Table of elastic constant C44 and maximum zone-centre phonon frequency without LO shift for crystals of space group R3m that contain nitrogen

I ran PBEsol calculations in the unnamed code for 12 crystals of space group R3m that contain nitrogen, and the table gives the elastic constant C44 and maximum zone-centre phonon frequency without LO shift that came out of them.

```
crystal	C44 (GPa)	max. phonon at Γ, no LO shift (cm⁻¹)
LiCSN	3	2167
ZnGeN2	70	769
AlIn4N5	49	736
HfGeN2	88	655
GaIn3N4	50	652
YSc3InN5	114	617
Ga5AsP3N	44	579
HfTiN2	81	552
HfVN2	64	541
AlGaPN	51	540
ZnAlSeN	36	522
In5AsP3N	26	495
```

I find the highest maximum zone-centre phonon frequency without LO shift for LiCSN, 2167 cm⁻¹, and the lowest for In5AsP3N, 495 cm⁻¹. If I sort the crystals by elastic constant C44, the maximum zone-centre phonon frequencies without LO shift show no clear pattern along the list.